Calculations with mBJ in VASP 6.6.1 gave the maximum gap near the Fermi level and maximum atomic spin moment shown here. The set covers 9 point defects in crystals that contain gallium. Geometry relaxation was done separately, using r2SCAN.

| crystal | crystal structure | defect | max. gap near the Fermi level (eV) | max. spin moment of an atom (μB) |
|---|---|---|---|---|
| GaAl3N4 | Pm | O-doped, cell of 32 atoms | 3.03 | 0.131 |
| ZnAlGaO4 | Imma | Zn-on-Al antisite, cell of 28 atoms | 4.10 | 0.157 |
| GaF3 | R-3c | Cd-doped, cell of 32 atoms | 7.66 | 0.159 |
| Al2GaInN4 | P-42m | Hg-doped, cell of 32 atoms | 1.49 | 0.163 |
| ZnGa2S4 | I-4 | Sb-doped, cell of 35 atoms | 1.34 | 0.291 |
| Al5GaN6 | R3 | 4.17% C | 2.79 | 0.340 |
| AlGaO3 | R32 | 16.7% F | 2.62 | 0.516 |
| AlGa2N3 | Imm2 | Al vacancy, cell of 29 atoms | 1.26 | 0.539 |
| GaInN2 | I-42d | Ga vacancy, cell of 31 atoms | 0.71 | 0.542 |

Of all entries, Cd-doped GaF3 shows the largest maximum gap near the Fermi level, 7.66 eV. At the other end is the Ga vacancy in GaInN2, with 0.71 eV. In most cases, where the maximum atomic spin moment is larger, the maximum gap near the Fermi level is smaller. Cd-doped GaF3 goes against this. Its maximum atomic spin moment is larger than that of O-doped GaAl3N4 (0.159 μB against 0.131 μB). Yet its maximum gap near the Fermi level is larger (7.66 eV against 3.03 eV). Likewise, Al5GaN6 with 4.17% C does not follow the tendency when set against Hg-doped Al2GaInN4. Its maximum atomic spin moment is 0.340 μB, while Hg-doped Al2GaInN4 has 0.163 μB. So Al5GaN6 with 4.17% C has the larger maximum atomic spin moment. Its maximum gap near the Fermi level of 2.79 eV is still larger than the 1.49 eV of Hg-doped Al2GaInN4.